## Films that contain silicon: ionisation energy and mean nearest-neighbour distance

For 12 films that contain silicon, we calculated the ionisation energy and mean nearest-neighbour distance with r2SCAN, using VASP. The results are collected in the table below.

| crystal | crystal structure | film | ionisation energy (eV) | mean nearest-neighbour distance (Å) |
|---|---|---|---|---|
| SiGeO4(001) | P2_1 | 21.1 Å | 8.34 | 1.6465 |
| ZrSiC2(10-10) | P6_3mc | 11.4 Å | 2.95 | 1.9346 |
| SnSiO4(010) | Cmmm | 12.9 Å | 7.56 | 1.8438 |
| Si3C(11-20) | P3m1 | 6.7 Å | 4.85 | 1.9661 |
| SiO2(0001) | P3_221 | 5.5 Å | 8.60 | 1.5667 |
| HfSiC2(11-20) | P3m1 | 10.1 Å | 3.84 | 1.9080 |
| Mg2Si(311) | antifluorite | 17.2 Å | 3.84 | 2.6360 |
| Cu2SiSeS2(010) | Imm2 | 22.0 Å | 4.65 | 2.1929 |
| HfSi2C3(110) | Cmc2_1 | 9.9 Å | 3.73 | 1.8908 |
| ZnSi2SnO6(001) | C2/c | 7.7 Å | 6.45 | 1.6916 |
| Si2N2O(010) | Cmc2_1 | 11.1 Å | 6.79 | 1.6463 |
| Y2Si2O7(010) | P2_1/c | 5.4 Å | 6.41 | 1.7293 |

Of all entries, SiO2(0001) has the highest ionisation energy (8.60 eV), while ZrSiC2(10-10) has the lowest (2.95 eV). In most cases, the crystal with the higher ionisation energy has the smaller mean nearest-neighbour distance.

An example that does not fit is Si3C(11-20), whose ionisation energy (4.85 eV) is higher than that of HfSi2C3(110) (3.73 eV), although its mean nearest-neighbour distance (1.9661 Å) is larger than that of HfSi2C3(110) (1.8908 Å). The tendency also fails for Mg2Si(311) and ZrSiC2(10-10). Although the ionisation energy of Mg2Si(311) (3.84 eV) is higher than that of ZrSiC2(10-10) (2.95 eV), the mean nearest-neighbour distance of Mg2Si(311) (2.6360 Å) is larger than that of ZrSiC2(10-10) (1.9346 Å). If we take only the 6 crystals that contain oxygen, the mean ionisation energy is 7.36 eV, compared with 3.98 eV for the remaining ones.